Calculated net spin moment per atom and formation energy for crystals that contain iron

The values below were calculated, not measured. They cover net spin moment per atom and formation energy for 16 crystals that contain iron and were obtained with PBEsol in VASP 6.6.1. The mean atomic mass was not calculated but followed from the formula.

| crystal | net moment per atom (μB) | mean atomic mass (u) | formation energy (eV/atom) |
|---|---|---|---|
| FeWSi2 (Amm2) | 0.22 | 74.0 | -0.11 |
| MnFe4Co6Ni4Pd (Fmmm) | 1.61 | 60.8 | 0.02 |
| Fe2AsI (R3m) | 1.04 | 78.4 | 0.17 |
| MnFePt6 (I4/mmm) | 0.00 | 160.2 | -0.25 |
| Fe5Co3NiPt (Amm2) | 1.81 | 71.0 | -0.01 |
| VFeGe (P-62m) | 0.52 | 59.8 | -0.29 |
| Fe2CoNi3Pd2 (C2/m) | 1.25 | 69.9 | 0.00 |
| FeCo6Pd (Pmm2) | 1.58 | 64.5 | 0.06 |
| Fe3Ni2Rh (P3m1) | 1.72 | 64.6 | 0.04 |
| FeNiB2 (P2_1/c) | 0.05 | 34.0 | -0.41 |
| FeCuF4 (Cmmm) | 0.83 | 32.6 | -1.76 |
| MnFeNi6 (Cmmm) | 1.20 | 57.9 | -0.09 |
| Fe5Ni (Cmmm) | 1.94 | 56.3 | 0.02 |
| NbMnFe4 (P6_3mc) | 1.28 | 61.9 | -0.09 |
| Fe3Ni2Pt (Pmma) | 1.60 | 80.0 | -0.10 |
| MnFe3Co4P4 (Pm) | 0.73 | 48.5 | -0.67 |

On the whole, a higher formation energy went with a larger net spin moment per atom in this table. The comparison of Fe2AsI with Fe5Co3NiPt ran the other way. With 0.17 eV/atom against -0.01 eV/atom, Fe2AsI had the higher formation energy, yet its net spin moment per atom of 1.04 μB was smaller than the 1.81 μB of Fe5Co3NiPt. The net spin moment per atom ranged from 0.00 μB for MnFePt6 to 1.94 μB for Fe5Ni.